## Maximum atomic spin moments of crystals of three elements

The maximum atomic spin moments given below for 10 crystals of three elements come from calculations with HSE06 in the unnamed code. Before the calculations, the structures were relaxed with a different method, LDA. The mean atomic mass is not a result of the calculations but follows directly from the formula.

| crystal | structure | max. spin moment of an atom (μB) | mean atomic mass (u) |
|---|---|---|---|
| MnZnTe2 | R3m | 4.417 | 93.9 |
| BaCoO2 | P3_121 | 2.356 | 57.1 |
| BaFeO3 | cubic perovskite | 3.519 | 48.2 |
| MnMoN2 | P6_3/mmc | 2.885 | 44.7 |
| Zn3CuO4 | C2/m | 0.734 | 40.5 |
| YTiO3 | R3c | 0.654 | 37.0 |
| TiGaO3 | R3c | 0.696 | 33.1 |
| CuRhF8 | Imm2 | 0.992 | 31.8 |
| TiVO4 | Cmmm | 0.770 | 27.1 |
| TiAlO3 | R3c | 0.694 | 24.6 |

At one end of the range sits MnZnTe2, whose maximum atomic spin moment is 4.417 μB, and at the other end sits YTiO3, with 0.654 μB. There is a general tendency for the maximum atomic spin moment to be larger where the mean atomic mass is higher. YTiO3 and TiVO4 run against this tendency. Although the mean atomic mass of YTiO3 is higher, 37.0 u as against 27.1 u, its maximum atomic spin moment (0.654 μB) is smaller than that of TiVO4 (0.770 μB). Averaged over the 4 crystals that contain titanium, the maximum atomic spin moment is 0.704 μB, whereas the remaining crystals average 2.484 μB.